### Band gap, Young's modulus and Debye temperature computed for a set of crystals that contain sulfur

We calculated the band gap, Young's modulus and Debye temperature of 10 crystals that contain sulfur with PBE+D3(BJ). The runs were done in VASP. The table below collects the results.

```
crystal,structure,band gap (eV),Young's modulus (GPa),elastic Debye temperature (K)
CdS,zinc blende,1.12,44,208.9
CdS,rock salt,0.25,98,308.0
Y2Te2S,R-3m,0.15,54,218.5
AgAuS,Cmcm,0.47,37,148.8
SeS5,P1,1.58,24,215.3
GeS2,I-42d,2.27,41,261.9
HfS2,Pa-3,0.46,109,302.9
SnS2,Fd-3m,1.09,69,293.1
Ga4Te2SeS,Cm,0.54,44,205.7
CdS,wurtzite,1.19,43,208.2
```

The Young's modulus spans from 24 GPa for SeS5 to 109 GPa for HfS2. In most cases, the crystals with a higher Young's modulus also have a higher Debye temperature. Ga4Te2SeS and SeS5 form an exception. Ga4Te2SeS leads in Young's modulus, with 44 GPa against 24 GPa. Its Debye temperature is lower nonetheless, with 205.7 K against 215.3 K.